**Maximum zone-centre phonon frequency without LO shift, formation energy and Young's modulus across crystals that contain oxygen**

This table brings together 17 crystals that contain oxygen and reports their maximum zone-centre phonon frequency without LO shift, formation energy and Young's modulus, which we compute with PBEsol in VASP 6.6.1.

| crystal | structure | max. phonon at Γ, no LO shift (cm⁻¹) | formation energy (eV/atom) | Young's modulus (GPa) |
|---|---|---|---|---|
| Sr3HfTi2O9 | P-3m1 | 856 | -3.34 | 273.0 |
| GaCu2BiO4 | P-3m1 | 690 | -0.98 | 72.4 |
| Ga2CO | P3m1 | 653 | -0.50 | 159.3 |
| ScInO3 | P3m1 | 560 | -2.54 | 112.7 |
| Ba3GeO | Pm-3m | 192 | -1.38 | 66.8 |
| TiSi2GeO8 | P-1 | 856 | -2.60 | 387.5 |
| ScTaO4 | Cmmm | 813 | -3.24 | 247.0 |
| Ba2LaTaO6 | Fm-3m | 821 | -3.18 | 130.8 |
| ZrNbNO3 | P2_1 | 769 | -2.69 | 269.3 |
| NbGaPb2O6 | Amm2 | 703 | -1.96 | 124.2 |
| MgSiO3 | R3c | 832 | -2.77 | 369.2 |
| Ba2CaTeO6 | Fm-3m | 735 | -2.50 | 175.3 |
| Lu2ScAlO6 | P4/mmm | 888 | -3.12 | 277.2 |
| MnZnC2O6 | R-3 | 1401 | -1.49 | 131.7 |
| La2O3 | R-3c | 509 | -3.47 | 110.4 |
| ZrCdO3 | R-3 | 630 | -2.53 | 124.7 |
| Mg4TiSiO8 | P3m1 | 914 | -2.88 | 146.5 |

Of all entries, MnZnC2O6 shows the highest maximum zone-centre phonon frequency without LO shift (1401 cm⁻¹), while Ba3GeO shows the lowest (192 cm⁻¹). The table shows a tendency for the Young's modulus to increase along with the maximum zone-centre phonon frequency without LO shift.

MnZnC2O6 and ZrNbNO3 run against this trend: MnZnC2O6 has the higher maximum zone-centre phonon frequency without LO shift (1401 cm⁻¹ against 769 cm⁻¹), yet its Young's modulus is lower, 131.7 GPa against 269.3 GPa. The maximum zone-centre phonon frequency without LO shift hardly separates Ba2LaTaO6 from MgSiO3, at 821 cm⁻¹ and 832 cm⁻¹, while the Young's modulus does, at 130.8 GPa and 369.2 GPa. Some of these crystals exist only on paper, and calculations of this kind do not show whether all of them can be made.